**Table of volume per atom and density for crystals of four elements**

We calculated the volume per atom and density of 7 crystals of four elements with SevenNet-0. The calculations were run in SevenNet 0.13.0, and the results are collected in the table below. The mean atomic mass listed here follows from the formula alone and is not an output of the calculations.

| crystal | structure | mean atomic mass (u) | volume per atom (Å³) | density (g/cm³) |
|---|---|---|---|---|
| HfTiGe2O8 | Pm | 42 | 17.27 | 4.00 |
| Sr2CoReO6 | I4/m | 52 | 12.72 | 6.74 |
| Ba2LiReO6 | Fm-3m | 56 | 13.93 | 6.72 |
| HfVMo2N4 | Pmm2 | 60 | 10.18 | 9.73 |
| Ba2ZrPbO6 | I4/m | 67 | 15.85 | 7.01 |
| InAgPCl | P-6m2 | 72 | 26.53 | 4.52 |
| Ag2HgSnTe4 | Pmm2 | 131 | 35.19 | 6.17 |

Broadly, the volume per atom moves against the density: a higher density mostly goes with a smaller volume per atom. Compare Ag2HgSnTe4 with HfTiGe2O8: the density of Ag2HgSnTe4 is higher (6.17 g/cm³ against 4.00 g/cm³), while its volume per atom is larger (35.19 Å³ against 17.27 Å³). This runs against the tendency.

Although the atoms of Ag2HgSnTe4 take up more room than those of HfTiGe2O8, Ag2HgSnTe4 has the higher density. This is because its mean atomic mass is larger, 131 u compared with 42 u, which more than makes up for the larger volume per atom. The volume per atom ranges from 10.18 Å³ for HfVMo2N4 to 35.19 Å³ for Ag2HgSnTe4. A mean volume per atom of 14.94 Å³ is found for the 4 crystals that contain oxygen, against 23.97 Å³ for all other crystals in the table.